**A look at bromine vacancies through their gap between filled and empty levels and defect formation energy**

Using the unnamed code and the PBEsol method, we computed the gap between filled and empty levels and defect formation energy for 9 bromine vacancies, and the table gathers them in one place.

```
crystal     crystal structure                               defect  gap between filled and empty levels (eV)  defect formation energy (eV)
CuAgBr2                 P-4m2         Br vacancy, cell of 31 atoms                                     0.000                          2.00
CdSbS2Br                 C2/m         Br vacancy, cell of 29 atoms                                     0.000                          2.60
TiPBr                       –  Br vacancy, sheet, cell of 35 atoms                                     0.000                          2.69
CsGeBr3                   R3m         Br vacancy, cell of 34 atoms                                     0.000                          2.70
CsVBr3               P6_3/mmc         Br vacancy, cell of 29 atoms                                     0.240                          3.35
Cs2YAgBr6               Fm-3m         Br vacancy, cell of 29 atoms                                     0.303                          3.48
Cs3RbI2Br2               R-3m         Br vacancy, cell of 31 atoms                                     0.045                          4.05
K4Br3Cl                 Im-3m         Br vacancy, cell of 31 atoms                                     0.081                          4.17
Li6PBrO5                F-43m         Br vacancy, cell of 51 atoms                                     0.838                          4.32
```

No crystal here exceeds the Br vacancy in Li6PBrO5 in defect formation energy, which reaches 4.32 eV, and none falls below the Br vacancy in CuAgBr2, at 2.00 eV. The gap between filled and empty levels and the defect formation energy are broadly linked, in that crystals with a larger gap between filled and empty levels mostly show a higher defect formation energy. The tendency does not hold everywhere. Compared with the Br vacancy in Cs3RbI2Br2, the Br vacancy in CsVBr3 has a larger gap between filled and empty levels (0.240 eV against 0.045 eV) but a lower defect formation energy (3.35 eV against 4.05 eV). Each defect here is neutral, and its energy is defined with respect to the pure elements, with which atoms are exchanged.